### Oxygen interstitials: maximum shift of a host atom and gap between filled and empty levels

The calculations used PBEsol as implemented in Quantum ESPRESSO. They were carried out for 11 oxygen interstitials. The table gives the resulting maximum shift of a host atom and gap between filled and empty levels.

| crystal | crystal structure | defect | max. shift of a host atom (Å) | gap between filled and empty levels (eV) |
|---|---|---|---|---|
| ZnAl2O4 | spinel | O interstitial, cell of 29 atoms | 0.69 | 3.188 |
| SrTiO3 | P4mm | O interstitial, cell of 31 atoms | 0.69 | 1.871 |
| GeSn3Te4 | R3m | O interstitial, cell of 33 atoms | 0.46 | 0.000 |
| Ge2SiN4 | R3m | O interstitial, cell of 29 atoms | 0.49 | 1.243 |
| Si | Ia-3 | O interstitial, cell of 33 atoms | 0.42 | 0.000 |
| GaP | zinc blende | O interstitial, cell of 33 atoms | 0.47 | 1.284 |
| AlGaAsP | Pmm2 | O interstitial, cell of 33 atoms | 0.42 | 1.233 |
| MgGa2O4 | spinel | O interstitial, cell of 29 atoms | 0.68 | 2.399 |
| GaInN2 | R3m | O interstitial, cell of 29 atoms | 0.58 | 0.406 |
| Y2O3 | P-3m1 | O interstitial, cell of 31 atoms | 0.70 | 3.922 |
| MgCo4O8 | R3m | O interstitial, cell of 27 atoms | 0.13 | 0.000 |

The largest maximum shift of a host atom in the table belongs to the O interstitial in Y2O3, with 0.70 Å. The smallest belongs to the O interstitial in MgCo4O8, with 0.13 Å. In most pairs of crystals, the one with the larger maximum shift of a host atom also has the larger gap between filled and empty levels. The O interstitial in GaInN2 and the O interstitial in GaP go against this tendency. The O interstitial in GaInN2 has the larger maximum shift of a host atom, 0.58 Å against 0.47 Å. Yet its gap between filled and empty levels is smaller, 0.406 eV against 1.284 eV.